For 10 films with (001) faces that contain platinum, the work function and density of states near the Fermi level were calculated in VASP at the r2SCAN level and are listed below. The crystal structures had been relaxed with PBEsol before these calculations.

| crystal | crystal structure | film | work function (eV) | DOS within 0.2 eV of the Fermi level (states/eV per atom) |
|---|---|---|---|---|
| Ni3PtSi4(001) | – | 11 Å, Pt at the surface | 4.6 | 0.30 |
| Ni2PtSi3(001) | – | 8 Å, Pt at the surface | 4.8 | 0.35 |
| AlPt(001) | P2_13 | 4.9 Å | 4.7 | 0.35 |
| PtSi(001) | Pnma | 8.9 Å | 4.9 | 0.35 |
| Pt2W5Si5Ge3(001) | – | 12 Å, Pt at the surface | 5.1 | 0.53 |
| Fe2CoPt(001) | Cmcm | 8.1 Å | 4.8 | 0.62 |
| Ni2PdPt(001) | – | 9 Å, Pt at the surface | 5.3 | 0.82 |
| Co2PtIr(001) | – | 9 Å, Ir at the surface | 5.1 | 0.92 |
| VNiPt(001) | – | 8 Å, Pt at the surface | 5.2 | 1.02 |
| Pt2Rh3(001) | – | 9 Å, Pt at the surface | 5.6 | 1.46 |

Of all entries, Pt2Rh3(001) has the highest density of states near the Fermi level at 1.46 states/eV per atom, while Ni3PtSi4(001) has the lowest at 0.30 states/eV per atom. Work function and density of states near the Fermi level tend to rise together here, with some exceptions. Compare PtSi(001) with Fe2CoPt(001). The work function of PtSi(001) is larger (4.9 eV against 4.8 eV), yet its density of states near the Fermi level (0.35 states/eV per atom) is lower than that of Fe2CoPt(001) (0.62 states/eV per atom). The 4 crystals that contain silicon have a mean density of states near the Fermi level of 0.38 states/eV per atom. The others average 0.86 states/eV per atom.